## Table of Young's modulus and elastic constant C13 for crystals of space group P6_3/mmc that contain sulfur

This table holds 10 crystals of space group P6_3/mmc that contain sulfur. Its columns give the Young's modulus and elastic constant C13. All values came from PBEsol calculations in the unnamed plane-wave code.

| crystal | Young's modulus (GPa) | C13 (GPa) |
|---|---|---|
| Hf2SN2 | 205.52 | 106.25 |
| AlAuS2 | 84.18 | 55.61 |
| GaInS3 | 73.22 | 47.66 |
| InTlS2 | 65.36 | 36.01 |
| ScTlS2 | 81.28 | 35.35 |
| TlBiS2 | 56.51 | 33.77 |
| ScInS2 | 82.80 | 30.50 |
| BaNbS3 | 42.30 | 25.14 |
| BaTaS3 | 40.82 | 23.77 |
| NaLiS2 | 18.67 | 5.86 |

We saw a tendency in the table. Where the Young's modulus was higher, the elastic constant C13 was mostly higher too. ScInS2 went against this. Its Young's modulus was higher than that of InTlS2 (82.80 GPa against 65.36 GPa). Yet its elastic constant C13 was lower: 30.50 GPa against 36.01 GPa.